**Crystals of space group F-43m that contain oxygen: lattice parameter a and density**

The table that follows gathers 20 crystals of space group F-43m that contain oxygen together with their lattice parameter a and density. The values are not measured but calculated, with PET-OMat-S as implemented in UPET. The column of mean atomic masses stands apart from the others: its values follow from the composition alone.

```
crystal      a (Å)  density (g/cm³)  mean atomic mass (u)
ZnSO4       7.8562             2.21                    27
Li5SbO      7.7745             2.44                    25
Mg4TiSiO8   8.3194             3.47                    22
NaLiTi4O8   8.6041             3.64                    25
MgSc4NiO8   8.8176             3.79                    28
MgTi4CoO8   8.5341             4.30                    29
MgCr4CoO8   8.4856             4.56                    30
SrCaZrVO6   8.0297             4.69                    37
NaYCo4O8    8.4325             5.27                    34
Zn4SiSnO8   8.5342             5.73                    38
SrCaHfAlO6  7.9112             5.76                    43
SrCaZrHfO6  8.2748             5.78                    49
CaNbCrPbO6  7.9791             6.38                    49
KLaFeBiO6   8.1917             6.51                    54
SrCaTaRuO6  7.9739             6.63                    51
BaSrZrHfO6  8.3754             6.68                    59
BaSrHfSnO6  8.3171             7.14                    62
BaNaHfBiO6  8.3910             7.24                    64
LaTlCdMoO6  8.3135             7.49                    65
CaTaFePbO6  7.9138             7.77                    58
```

No crystal in the table exceeds CaTaFePbO6 in density (7.77 g/cm³), and none falls below ZnSO4 (2.21 g/cm³). There is a tendency, though not a strict one, for the mean atomic mass to increase with the density. I note an exception in Mg4TiSiO8 and ZnSO4. Although Mg4TiSiO8 has a higher density (3.47 g/cm³) than ZnSO4 (2.21 g/cm³), its mean atomic mass of 22 u is lower than the 27 u found for ZnSO4. One might expect ZnSO4, with its heavier atoms, to be denser than Mg4TiSiO8. It is not, because each atom in ZnSO4 occupies 20.2 Å³, compared with 10.3 Å³ in Mg4TiSiO8, and this extra volume more than offsets the extra mass. I have separated the 3 crystals that contain barium from the rest. Their mean density is 7.02 g/cm³, against 5.08 g/cm³ for the others. Calculations of this kind do not show whether all of these crystals can be made, and some of them exist only on paper.